# Substitution energy, maximum atomic spin moment and maximum gap near the Fermi level of vanadium-doped crystals

All of the numbers in the following table come from calculations with PBEsol, run in Quantum ESPRESSO. They give the substitution energy, maximum atomic spin moment and maximum gap near the Fermi level of 7 vanadium-doped crystals.

```
crystal    crystal structure                     defect  substitution energy (eV)  max. spin moment of an atom (μB)  max. gap near the Fermi level (eV)
ZrHf3O8                 Amm2  V-doped, cell of 24 atoms                     4.294                             0.750                                2.27
Ba2HfTiO6              Fm-3m  V-doped, cell of 40 atoms                     2.542                             0.710                                1.72
LaAlO3                  R-3c  V-doped, cell of 40 atoms                     5.494                             1.469                                1.46
MgCdSn2O6                 R3  V-doped, cell of 40 atoms                    -1.506                             0.671                                1.86
WSnO5                     Pm  V-doped, cell of 28 atoms                     1.354                             0.101                                1.40
Li4GeO4                 Cmcm  V-doped, cell of 36 atoms                    -1.233                             0.664                                3.51
HfGeO4                Pmn2_1  V-doped, cell of 24 atoms                     3.682                             0.733                                1.13
```

There is a clear trend between the maximum atomic spin moment and the substitution energy. On the whole, the crystals with a larger maximum atomic spin moment also show a higher substitution energy. An exception can be found in V-doped MgCdSn2O6 and V-doped WSnO5. With 0.671 μB, V-doped MgCdSn2O6 has a larger maximum atomic spin moment than V-doped WSnO5 with 0.101 μB, yet its substitution energy (-1.506 eV) is lower than the substitution energy of V-doped WSnO5 (1.354 eV). Of all the crystals listed, V-doped LaAlO3 has the largest maximum atomic spin moment (1.469 μB) and V-doped WSnO5 the smallest (0.101 μB). We treat every defect as neutral, and the energies assume that atoms are exchanged with the pure elements.